### Single layers and their calculated ionisation energy, electron affinity and band gap

This table contains the ionisation energy, electron affinity and band gap of 15 single layers. All values were obtained from calculations with HSE06 in the unnamed plane-wave code. The crystal structures used in these calculations had previously been relaxed with PBEsol.

```
crystal	ionisation energy (eV)	electron affinity (eV)	band gap (eV)
Li3Ga2FeS6	7.4	5.2	2.19
SnO2	9.6	5.2	4.41
SnSe2	6.5	5.0	1.44
SnS2	7.4	4.9	2.46
Y2Te2Se	6.3	4.9	1.41
PdPtCl4	7.3	4.6	2.76
PdPtBr2Cl2	7.1	4.5	2.63
InClO	8.7	4.5	4.26
Pd2Pt2Br7Cl	6.9	4.4	2.50
Sc2SnTe4	5.3	4.4	0.93
Li3Ga2InS6	7.7	4.1	3.57
CrBrO	6.9	3.9	3.01
Li3AlGa2S6	7.7	3.8	3.90
P2Te2Se	4.7	3.7	0.97
GaInSe2	5.8	3.7	2.13
```

The band gap and the ionisation energy tend to increase together: crystals with a larger band gap mostly show a higher ionisation energy. CrBrO departs from this tendency: its band gap is larger than that of Li3Ga2FeS6 (3.01 eV against 2.19 eV), yet its ionisation energy is lower (6.9 eV against 7.4 eV). A further exception is found for PdPtBr2Cl2 and SnS2. Although PdPtBr2Cl2 has the larger band gap (2.63 eV against 2.46 eV), its ionisation energy of 7.1 eV is lower than that of SnS2, which is 7.4 eV. Of the crystals in the table, SnO2 has the largest band gap (4.41 eV) and Sc2SnTe4 the smallest (0.93 eV). Separating the 3 crystals that contain tellurium from the remainder gives mean values of the band gap of 1.10 eV and 2.94 eV, respectively.